Listed below are minimum direct gap and formation energy of 8 crystals of four elements. Every value was calculated with PBE using Quantum ESPRESSO 7.5.

\begin{tabular}{lrr}
\hline
crystal & minimum direct gap (eV) & formation energy (eV/atom) \\
\hline
Zr2TiSiO8 (I-4) & 3.4 & -3.14 \\
Zr2HfTiO8 (Cmm2) & 2.6 & -3.31 \\
Sr2NbAlO6 (P4/mmm) & 1.2 & -2.94 \\
CdPb4Te4Se (R3m) & 0.9 & -0.41 \\
Ba3ZnP2Se (P4/mmm) & 0.8 & -1.23 \\
VGaSb4S10 (Cm) & 0.8 & -0.32 \\
Cs2PdI2F4 (C2/m) & 0.6 & -1.75 \\
AlGa2SbP2 (I-4m2) & 0.5 & -0.34 \\
\hline
\end{tabular}

- On the whole, the crystals with a higher formation energy are those with a smaller minimum direct gap, with some exceptions.
- Against the trend, the minimum direct gap of CdPb4Te4Se (0.9 eV) is larger than that of Cs2PdI2F4 (0.6 eV), even though the formation energy of CdPb4Te4Se is higher, −0.41 eV/atom against −1.75 eV/atom.
- Of the crystals in the table, Zr2TiSiO8 has the largest minimum direct gap, 3.4 eV, and AlGa2SbP2 the smallest minimum direct gap, 0.5 eV.